The table lists the surface energy, work function, density of states near the Fermi level and mean nearest-neighbour distance of 6 films that contain tellurium, calculated with PBEsol in VASP.

```
crystal	crystal structure	film	surface energy (J/m²)	work function (eV)	DOS within 0.2 eV of the Fermi level (states/eV per atom)	mean nearest-neighbour distance (Å)
CrAgTe2(11-20)	P-3m1	6.3 Å	0.62	4.8	0.3	2.68
InAgTeS(11-20)	R3m	5.9 Å	0.54	4.8	0.6	2.62
AuSbTe2(11-20)	R3m	6.2 Å	0.42	4.7	0.5	2.77
GaInTe2(11-20)	R-3m	6.4 Å	0.41	4.4	0.3	2.81
ZnNiTe2(10-10)	P-3m1	14.6 Å	0.40	4.8	0.6	2.63
ZnCuTe2(11-20)	P3m1	4.1 Å	0.37	5.3	0.5	2.47
```

At the upper end of the range of work function lies ZnCuTe2(11-20) with 5.3 eV. At the lower end lies GaInTe2(11-20) with 4.4 eV. Crystals with a larger work function tend to have a smaller mean nearest-neighbour distance.